Ionisation energy, surface energy, electron affinity and band gap of films that contain palladium

The table lists the ionisation energy, surface energy, electron affinity and band gap of 9 films that contain palladium, calculated with PBEsol in VASP 6.6.1.

```
crystal	crystal structure	film	ionisation energy (eV)	surface energy (J/m²)	electron affinity (eV)	band gap (eV)
Cs2PdF6(110)	Fm-3m	9.5 Å	7.1	0.147	5.13	2.007
Rb2PdCl6(111)	Fm-3m	17.1 Å	6.7	0.083	5.38	1.284
PdPtS2(110)	Pmm2	9.0 Å	5.5	0.840	5.30	0.164
PdPtTe2(11-20)	R3m	4.0 Å	5.2	0.621	4.94	0.309
PdPtSe2S2(001)	P2_1/c	5.6 Å	5.2	0.220	4.52	0.675
PdSeS(010)	P2_1/c	5.8 Å	5.2	0.406	4.66	0.531
PdPtSe4(010)	P2_1/c	11.8 Å	4.6	0.628	4.45	0.149
ScPdSb(110)	half-Heusler	4.4 Å	4.0	1.312	3.55	0.496
Rb4PdPtC4(11-20)	P-3m1	10.7 Å	2.3	0.328	1.21	1.044
```

- The ionisation energy ranges from 2.3 eV for Rb4PdPtC4(11-20) to 7.1 eV for Cs2PdF6(110).
- There is a tendency for the electron affinity to be larger when the ionisation energy is higher.
- Cs2PdF6(110) and Rb2PdCl6(111) go against this tendency. Cs2PdF6(110) has the higher ionisation energy (7.1 eV against 6.7 eV), yet its electron affinity is smaller: 5.13 eV against 5.38 eV.